### Calculated minimum direct gaps for crystals with the rock-salt structure

The rows hold 13 crystals with the rock-salt structure. Their minimum direct gaps are calculated values, obtained with PBE0@PBE in GPAW. The structures were relaxed beforehand with r2SCAN. Unlike the other values, mean atomic mass is taken directly from the formula.

| crystal | minimum direct gap (eV) | mean atomic mass (u) |
|---|---|---|
| KF | 9.180 | 29.0 |
| BaSe | 3.772 | 108.2 |
| LiCl | 8.560 | 21.2 |
| MgO | 7.315 | 20.2 |
| RbBr | 6.166 | 82.7 |
| CsCl | 6.966 | 84.2 |
| BaTe | 3.410 | 132.5 |
| PbTe | 1.701 | 167.4 |
| SrTe | 4.025 | 107.6 |
| MgTe | 3.650 | 76.0 |
| SrO | 5.860 | 51.8 |
| BaO | 4.304 | 76.7 |
| LiI | 5.970 | 66.9 |

No crystal in the table exceeds KF in minimum direct gap, at 9.180 eV. None falls below PbTe, at 1.701 eV. Sort the rows by minimum direct gap, and the mean atomic mass mostly falls.

Compare CsCl with MgTe. The minimum direct gap is 6.966 eV for CsCl and 3.650 eV for MgTe. The mean atomic mass is 84.2 u and 76.0 u. So CsCl has the larger minimum direct gap and yet the higher mean atomic mass. The mean minimum direct gap is 3.197 eV for the 4 crystals that contain tellurium, and 6.455 eV for the rest.